## Calculated band gap and surface energy for films that contain phosphorus

This table covers 10 films that contain phosphorus. The columns give band gap and surface energy, calculated with PBEsol using Quantum ESPRESSO 7.5.

```
crystal	crystal structure	film	band gap (eV)	surface energy (J/m²)
WP(11-20)	WC type	11.2 Å	0.00	2.63
BaRu2P2(101)	I4/mmm	11.4 Å	0.00	1.61
SrLi4P2(10-10)	R-3m	3.7 Å	0.00	0.88
BPC2(110)	P222_1	11.4 Å	0.37	2.10
AlGa3As2P2(11-20)	R3m	9.8 Å	0.75	0.79
Al2GaAs2P(010)	Imm2	17.8 Å	0.89	0.84
Ga5As2P3(100)	C2	8.7 Å	0.90	1.12
Al2GaAsP2(100)	Imm2	11.7 Å	1.04	0.89
Ga3Sb2P(11-20)	P3m1	4.2 Å	1.23	0.45
In5As3P2(11-20)	R3m	4.2 Å	1.58	0.49
```

Where the band gap is larger, the surface energy is usually lower. The tendency does not hold for Al2GaAsP2(100) and AlGa3As2P2(11-20). Al2GaAsP2(100) has a larger band gap (1.04 eV vs. 0.75 eV). Its surface energy is nonetheless higher (0.89 J/m² vs. 0.79 J/m²). A further exception is BPC2(110) compared with SrLi4P2(10-10). The band gap of BPC2(110) is larger: 0.37 eV versus 0.00 eV. Its surface energy is still higher: 2.10 J/m² versus 0.88 J/m². The 5 crystals that contain gallium have a mean surface energy of 0.82 J/m². The others average 1.54 J/m². Of all entries, WP(11-20) has the highest surface energy (2.63 J/m²). Ga3Sb2P(11-20) has the lowest (0.45 J/m²).